The surface energy and mean nearest-neighbour distance in this table belong to 11 films with (001) faces and result from calculations with PET-OMAD-S in UPET.

| crystal | crystal structure | film | surface energy (J/m²) | mean nearest-neighbour distance (Å) |
|---|---|---|---|---|
| Ti2NbN3(001) | I4/mmm | 6.4 Å | 1.3 | 2.088 |
| Sn(001) | I4_1/amd | 12.9 Å | 0.5 | 3.005 |
| Li2O(001) | Pnma | 8.7 Å | 0.6 | 1.884 |
| Ta2NbC3(001) | Immm | 19.0 Å | 3.5 | 2.184 |
| LiScTe4(001) | P2_1/c | 10.4 Å | 0.3 | 2.769 |
| PbTe(001) | rock salt | 16.1 Å | 0.2 | 3.115 |
| PdSn(001) | Pnma | 6.3 Å | 1.0 | 2.641 |
| LaSe(001) | rock salt | 9.2 Å | 0.4 | 2.950 |
| MgC2(001) | I4/mmm | 11.3 Å | 1.1 | 1.565 |
| Al2Ga(001) | Immm | 17.4 Å | 1.0 | 2.815 |
| W2Mo5(001) | C2/m | 5.2 Å | 3.4 | 2.528 |

You can see a tendency for the surface energy to be lower where the mean nearest-neighbour distance is larger. Ta2NbC3(001) does not fit this tendency: its mean nearest-neighbour distance is larger than that of MgC2(001) (2.184 Å against 1.565 Å), yet its surface energy is higher, 3.5 J/m² against 1.1 J/m².